**Values of heat capacity at 300 K, minimum optical phonon frequency, basal-plane lattice thermal conductivity at 300 K and elastic constant C12 obtained for crystals of space group R-3m**

The table below lists the heat capacity at 300 K, minimum optical phonon frequency, basal-plane lattice thermal conductivity at 300 K and elastic constant C12 of 8 crystals of space group R-3m, as calculated with PBEsol in VASP.

```
crystal    isobaric heat capacity at 300 K (J/(K·mol of atoms))  min. optical phonon at Γ (cm⁻¹)  basal-plane lattice thermal conductivity at 300 K (W/(m K))  C12 (GPa)
NaCoO2                                                    18.87                            197.8                                                         46.2      94.34
GaSb                                                      24.01                             36.6                                                         17.2      30.42
KLaS2                                                     24.14                             94.9                                                          4.5      26.12
ScGaIn2N4                                                 20.97                             88.9                                                          3.7     141.22
Ba2CuClO2                                                 22.60                             45.6                                                          3.5      41.92
BaSiF6                                                    19.96                             11.4                                                          2.5      42.38
InTlS2                                                    24.44                             46.5                                                          1.4      38.48
K4HgP2                                                    24.75                             52.2                                                          1.2      10.64
```

No crystal in the table exceeded ScGaIn2N4 in elastic constant C12 (141.22 GPa), and none fell below K4HgP2 (10.64 GPa). The table showed a tendency for the heat capacity at 300 K to be lower in crystals where the elastic constant C12 was higher. This tendency did not hold for ScGaIn2N4 and NaCoO2. Although ScGaIn2N4 had the higher elastic constant C12 (141.22 GPa against 94.34 GPa), its heat capacity at 300 K of 20.97 J/(K·mol of atoms) was higher than the 18.87 J/(K·mol of atoms) of NaCoO2.